Computed volume per atom and band gap on the k-point mesh for a set of crystals that contain cadmium

For 10 crystals that contain cadmium, the table reports volume per atom and band gap on the k-point mesh as obtained from calculations with PBE+U. These calculations were carried out in VASP. Gaps under 0.1 eV are given as zero.

```
crystal               volume per atom (Å³)  gap on the k-point mesh (eV)
V3CdO7 (R-3)                         13.20                          1.82
CrCdBO4 (Ccc2)                       13.57                          1.23
CdNi2S2O10 (Fddd)                    11.27                          0.82
ZnCr3CdO8 (P6_3mc)                   11.68                          0.72
CrCd2O4 (Pbam)                       12.12                          0.60
Eu2CdP2 (Cmc2_1)                     26.50                          0.44
GaCd4FeO7 (P6_3/mmc)                 14.38                          0.15
Gd2Cd11Au (Pmc2_1)                   23.40                          0.00
Eu2Cd2SiP (Pmmn)                     25.22                          0.00
EuCd4Ni (Cmcm)                       23.39                          0.00
```

At 26.50 Å³, the volume per atom of Eu2CdP2 is the largest in the set. At 11.27 Å³, that of CdNi2S2O10 is the smallest. The data show a tendency for the band gap on the k-point mesh and the volume per atom to move in opposite directions. A crystal with a larger band gap on the k-point mesh mostly has a smaller volume per atom.

The trend does not hold for Eu2CdP2 relative to EuCd4Ni. The band gap on the k-point mesh is larger for Eu2CdP2 (0.44 eV) than for EuCd4Ni (0.00 eV). The volume per atom of Eu2CdP2 (26.50 Å³) is nonetheless larger than that of EuCd4Ni (23.39 Å³). Crystals that contain oxygen number 6 in this table. Their mean volume per atom is 12.70 Å³, compared with 24.63 Å³ for the others.